### Computed bulk modulus, estimated Vickers hardness and Debye temperature of selected crystals that contain aluminium

For 10 crystals that contain aluminium, the bulk modulus, estimated Vickers hardness and Debye temperature were calculated with PET-MAD-S 1.6, using UPET, and are summarised in the table.

| crystal | bulk modulus (GPa) | estimated Vickers hardness (GPa) | elastic Debye temperature (K) |
|---|---|---|---|
| AlB2N3 (I-4m2) | 297.26 | 34.75 | 1384 |
| Al2GaBN4 (I-42m) | 223.82 | 22.76 | 933 |
| AlB3SbP3 (Amm2) | 118.40 | 11.71 | 606 |
| Al3GaP4 (Pm) | 81.26 | 7.31 | 504 |
| Al3AsP2 (Imm2) | 75.11 | 6.79 | 475 |
| GaAl3As4 (P-43m) | 66.82 | 6.02 | 364 |
| Al5Sb2As3 (Cm) | 59.86 | 5.26 | 334 |
| AlGaSbAs (Cm) | 57.73 | 5.17 | 301 |
| AlIn2SbP2 (Imm2) | 59.64 | 4.32 | 278 |
| AlIn2Sb2P (P3m1) | 51.53 | 3.52 | 233 |

Of the crystals listed, AlB2N3 has the highest bulk modulus, at 297.26 GPa, and AlIn2Sb2P the lowest, at 51.53 GPa. A higher estimated Vickers hardness mostly goes with a higher bulk modulus. The tendency does not hold for AlGaSbAs compared with AlIn2SbP2. With estimated Vickers hardness values of 5.17 GPa and 4.32 GPa, their bulk moduli are 57.73 GPa and 59.64 GPa, so the bulk modulus of AlGaSbAs is lower. Averaged over the 3 crystals that contain boron, the bulk modulus is 213.16 GPa. For the remaining crystals the average is 64.56 GPa.

Some of the crystals considered exist only on paper. Calculations of this kind do not settle whether all of them can be made.